For 15 crystals that contain gallium, the band gap, volume per atom and density listed here come from calculations with HSE06, carried out in the unnamed code. The mean atomic mass shown alongside follows from the formula alone and is not a calculated result.

| crystal | structure | band gap (eV) | volume per atom (Å³) | mean atomic mass (u) | density (g/cm³) |
|---|---|---|---|---|---|
| La3GaO | Pm-3m | 0.0 | 25.043 | 100.5 | 6.663 |
| TaNbGa2O8 | P2 | 4.9 | 10.573 | 45.1 | 7.084 |
| Ga2In2Te5S | Cm | 0.7 | 33.126 | 103.9 | 5.209 |
| Sc2GaC | P6_3/mmc | 0.0 | 17.311 | 42.9 | 4.116 |
| NaGaTe2 | I-42d | 2.3 | 34.197 | 87.0 | 4.223 |
| YGaO3 | R-3c | 5.9 | 10.933 | 41.3 | 6.276 |
| LaGaO3 | R-3c | 5.5 | 11.743 | 51.3 | 7.258 |
| GaCdBiTe | R3m | 0.0 | 33.639 | 129.7 | 6.402 |
| LiGaSe2 | I-42d | 3.2 | 23.413 | 58.7 | 4.160 |
| Zr2GaC | P6_3/mmc | 0.0 | 16.908 | 66.0 | 6.486 |
| GaAg2BSeS3 | P1 | 2.5 | 19.628 | 58.9 | 4.985 |
| GaAlAs2 | I-42d | 2.1 | 22.946 | 61.6 | 4.460 |
| GaN | wurtzite | 3.2 | 11.370 | 41.9 | 6.114 |
| GaCuTeS | Cc | 1.6 | 22.950 | 73.2 | 5.299 |
| VGa | Cmcm | 0.0 | 13.880 | 60.3 | 7.218 |

There is a general trend linking the two properties. Crystals whose volume per atom is larger mostly have a mean atomic mass that is higher too. The trend does not always hold. LiGaSe2 has a larger volume per atom than Zr2GaC (23.413 Å³ against 16.908 Å³), yet its mean atomic mass is lower: 58.7 u compared with 66.0 u.

The volume per atom spans a range from 10.573 Å³ for TaNbGa2O8 up to 34.197 Å³ for NaGaTe2. Although NaGaTe2 and GaCdBiTe share almost the same volume per atom, namely 34.197 Å³ and 33.639 Å³, they differ markedly in mean atomic mass, with 87.0 u and 129.7 u.